# Progress table: mean nearest-neighbour distance, energy above the bulk and band gap of single layers

In this round I calculated mean nearest-neighbour distance, energy above the bulk and band gap for 11 single layers using CP2K with LDA, and I list the values here.

```
crystal,mean nearest-neighbour distance (Å),energy above the bulk (J/m²),band gap (eV)
Ga4Se3S,2.389,0.15,2.1
GeC,1.828,0.21,2.1
SnSe2,2.687,0.22,0.7
Bi2Sb2Te5S,2.960,0.27,0.6
ZnSiGe2Te2,2.461,0.46,0.0
VS2,2.312,0.39,0.0
MnFeTe2,2.537,0.36,0.0
ZnIn2S4,2.401,0.46,0.0
AgF2,2.070,0.64,0.0
Ti2Te2C,2.345,0.28,0.0
SbP2,2.371,0.66,0.0
```

The energy above the bulk ranges from 0.15 J/m² for Ga4Se3S to 0.66 J/m² for SbP2. As far as I can see, the band gap tends to run against the energy above the bulk: where the energy above the bulk is higher, the band gap is usually smaller.